Computed Drude plasma energy and phonon-limited resistivity at 300 K across crystals that contain tantalum

For 10 crystals that contain tantalum, we calculated Drude plasma energy and phonon-limited resistivity at 300 K with r2SCAN, using the unnamed code. The results are given in the following table. Unlike the other columns, the mean atomic mass is taken from the formula and not from the calculations.

| crystal | Drude plasma energy (eV) | mean atomic mass (u) | resistivity from phonons at 300 K (μΩ cm) |
|---|---|---|---|
| TaNb2CN2 (Amm2) | 3.73 | 67.80 | 26.8 |
| TaNi2Si2 (I4/mmm) | 4.06 | 70.90 | 25.5 |
| TaPd2 (Immm) | 5.49 | 131.26 | 16.8 |
| TaNi (P4/nmm) | 4.84 | 119.82 | 15.5 |
| TaPd (P4/nmm) | 4.94 | 143.69 | 14.7 |
| TaPt (P4/nmm) | 5.22 | 188.01 | 14.3 |
| TaAu (P4/mmm) | 6.86 | 188.96 | 12.4 |
| Ta3Mo (Fm-3m) | 8.37 | 159.70 | 10.9 |
| TaPt (P4/mmm) | 6.57 | 188.01 | 10.0 |
| Ta3Ru (Fm-3m) | 5.78 | 160.98 | 9.3 |

The highest Drude plasma energy in the table belongs to Ta3Mo, at 8.37 eV, and the lowest to TaNb2CN2, at 3.73 eV. There is a general tendency for the phonon-limited resistivity at 300 K to be lower in crystals whose Drude plasma energy is higher. Not every pair follows the rule. For TaPd2 the Drude plasma energy is 5.49 eV and for TaPd it is 4.94 eV, yet the phonon-limited resistivity at 300 K of TaPd2 (16.8 μΩ cm) is higher than that of TaPd (14.7 μΩ cm). The series TaNi 4.84 eV, TaPd 4.94 eV, TaPt (P4/nmm) 5.22 eV replaces one element by the next one down the same group, and the Drude plasma energy increases with every step.